## Formation energy, mean nearest-neighbour distance and density for a set of crystals of space group Pm

Calculations with PBE+D3(BJ) in the unnamed plane-wave code were carried out for 18 crystals of space group Pm. The table gives the resulting formation energy, mean nearest-neighbour distance and density. The mean atomic mass is not a product of the calculations. It is fixed by the chemical formula.

| crystal | formation energy (eV/atom) | mean nearest-neighbour distance (Å) | mean atomic mass (u) | density (g/cm³) |
|---|---|---|---|---|
| Ti2Br3Cl3 | -1.586 | 2.458 | 55.2 | 3.53 |
| NbWS4 | -1.066 | 2.418 | 67.5 | 6.30 |
| NbMo3S8 | -0.881 | 2.419 | 53.1 | 4.97 |
| Al8Se5S3 | -0.752 | 2.375 | 44.2 | 3.13 |
| HfPtTe2Se2 | -0.646 | 2.631 | 131.1 | 8.91 |
| Ga8Se5S3 | -0.620 | 2.401 | 65.6 | 4.63 |
| In4Se3S | -0.506 | 2.614 | 91.0 | 5.30 |
| Bi4Se5S | -0.408 | 2.861 | 126.3 | 7.54 |
| Pt3SnSe7S | -0.381 | 2.518 | 107.4 | 8.53 |
| Mo4Te6SeS | -0.338 | 2.620 | 105.0 | 7.62 |
| NbMo3Te8 | -0.299 | 2.741 | 116.8 | 7.95 |
| Bi3SbTe3Se3 | -0.262 | 2.919 | 136.8 | 7.49 |
| ZrW2MoTe8 | -0.252 | 2.759 | 131.3 | 8.72 |
| BiSb3Te3Se3 | -0.212 | 2.930 | 119.4 | 6.77 |
| Sb4Te4SeS | -0.160 | 2.847 | 110.8 | 6.21 |
| W3MoTe7Se | -0.152 | 2.716 | 135.0 | 9.29 |
| CrMoSe6 | 0.046 | 2.228 | 77.7 | 4.87 |
| Al3B5Sb8 | 0.420 | 2.237 | 69.3 | 5.43 |

A higher mean atomic mass generally goes together with a larger mean nearest-neighbour distance in this table. CrMoSe6 and NbMo3S8 run against this tendency. CrMoSe6 has the higher mean atomic mass of the two (77.7 u against 53.1 u), yet its mean nearest-neighbour distance is smaller (2.228 Å against 2.419 Å). BiSb3Te3Se3 shows the largest mean nearest-neighbour distance, 2.930 Å, whereas CrMoSe6 shows the smallest, 2.228 Å.